**Calculated density of states near the Fermi level, Fermi velocity and density: crystals of space group P-6m2**

Each row is one of 8 crystals of space group P-6m2, with its density of states near the Fermi level, Fermi velocity and density as calculated with PBEsol in GPAW 26.7.0.

```json
[
  {"crystal": "CuPd2Sb", "DOS within 0.2 eV of the Fermi level (states/eV per atom)": 0.5, "mean Fermi velocity (×10⁵ m/s)": 6.5, "density (g/cm³)": 9.3},
  {"crystal": "Co2AsI", "DOS within 0.2 eV of the Fermi level (states/eV per atom)": 0.8, "mean Fermi velocity (×10⁵ m/s)": 2.9, "density (g/cm³)": 8.2},
  {"crystal": "Co3Cu", "DOS within 0.2 eV of the Fermi level (states/eV per atom)": 1.0, "mean Fermi velocity (×10⁵ m/s)": 2.8, "density (g/cm³)": 9.3},
  {"crystal": "Hf2V", "DOS within 0.2 eV of the Fermi level (states/eV per atom)": 1.0, "mean Fermi velocity (×10⁵ m/s)": 2.7, "density (g/cm³)": 12.0},
  {"crystal": "HfRuN2", "DOS within 0.2 eV of the Fermi level (states/eV per atom)": 0.7, "mean Fermi velocity (×10⁵ m/s)": 2.8, "density (g/cm³)": 11.9},
  {"crystal": "Co2SbP", "DOS within 0.2 eV of the Fermi level (states/eV per atom)": 0.7, "mean Fermi velocity (×10⁵ m/s)": 4.5, "density (g/cm³)": 8.1},
  {"crystal": "Au3Pd", "DOS within 0.2 eV of the Fermi level (states/eV per atom)": 0.4, "mean Fermi velocity (×10⁵ m/s)": 8.0, "density (g/cm³)": 17.4},
  {"crystal": "W2SiC", "DOS within 0.2 eV of the Fermi level (states/eV per atom)": 0.3, "mean Fermi velocity (×10⁵ m/s)": 4.9, "density (g/cm³)": 13.6}
]
```

On average, the 3 crystals that contain cobalt come to a density of states near the Fermi level of 0.8 states/eV per atom, while the remaining crystals average 0.6 states/eV per atom. Most of the time, the crystal with the higher Fermi velocity is the one with the lower density of states near the Fermi level. One exception is Co2AsI against HfRuN2: Co2AsI has the higher Fermi velocity (2.9 ×10⁵ m/s against 2.8 ×10⁵ m/s), yet its density of states near the Fermi level is higher, 0.8 states/eV per atom against 0.7 states/eV per atom.